Quantum ESPRESSO was used with PBE to calculate surface energy and work function. The calculations cover 15 films with (10-10) faces. The table below gives the results.

```
crystal          crystal structure    film  surface energy (J/m²)  work function (eV)
YMgTl(10-10)                 P-62m  19.6 Å                  1.118                3.43
LiMg2(10-10)                   R32   7.9 Å                  0.686                3.45
TlMo3Te3(10-10)             P6_3/m   8.4 Å                  0.077                3.59
MgAl(10-10)                   R-3m   3.5 Å                  0.817                3.76
TiAlC2(10-10)                 R-3m   5.3 Å                  2.097                3.84
ZrHfC2(10-10)                 R-3m   4.8 Å                  3.869                3.88
PtPb(10-10)              NiAs type  11.4 Å                  0.561                3.97
HfGaRh(10-10)                P-62m   6.3 Å                  1.998                4.09
Al2Cu(10-10)             CdI2 type  12.5 Å                  1.096                4.10
Ta2NbO6(10-10)               P-3m1  12.6 Å                  0.262                4.16
W2MoN3(10-10)                P-62m   4.3 Å                  2.112                4.48
Ta2NbN3(10-10)               P-62c  13.6 Å                  3.022                4.50
Al2PN(10-10)                  R-3m   5.5 Å                  0.307                4.65
PdTe2(10-10)             CdI2 type  17.6 Å                  0.407                4.76
Au(10-10)                      hcp  20.2 Å                  0.721                5.22
```

The surface energy does not follow the work function in any clear way here.